Table of band gap and maximum atomic spin moment for crystals that contain manganese

Calculations with rSCAN in GPAW 26.7.0 gave band gap and maximum atomic spin moment for 9 crystals that contain manganese. The table collects the results. The structures used here come from an earlier relaxation with r2SCAN.

| crystal | band gap (eV) | max. spin moment of an atom (μB) |
|---|---|---|
| Mn2SeSO8 (Amm2) | 1.6 | 4.476 |
| MnAl (CsCl type) | 0.0 | 3.181 |
| Mn2Cu4SiGeS8 (Pm) | 0.9 | 4.235 |
| BaSrMn2O6 (P-6m2) | 1.2 | 2.785 |
| MnCdS2 (Cm) | 1.7 | 4.252 |
| MnCu2SiS4 (Pmn2_1) | 1.2 | 4.234 |
| MnSO4 (Cmcm) | 2.5 | 4.496 |
| MnCdTe2 (Cm) | 1.6 | 4.274 |
| MnCu2GeS4 (Pmn2_1) | 0.7 | 4.219 |

Of the crystals in the table, MnSO4 has the largest maximum atomic spin moment, at 4.496 μB. The smallest maximum atomic spin moment belongs to BaSrMn2O6, at 2.785 μB. A larger maximum atomic spin moment mostly goes with a larger band gap. This is a tendency, not a strict rule.

One exception is MnCu2GeS4. Its maximum atomic spin moment of 4.219 μB exceeds the 2.785 μB of BaSrMn2O6. Its band gap, 0.7 eV, is nevertheless smaller than the 1.2 eV of BaSrMn2O6. Averaged over the 6 crystals that contain sulfur, the maximum atomic spin moment is 4.319 μB. Averaged over the others, it is 3.413 μB.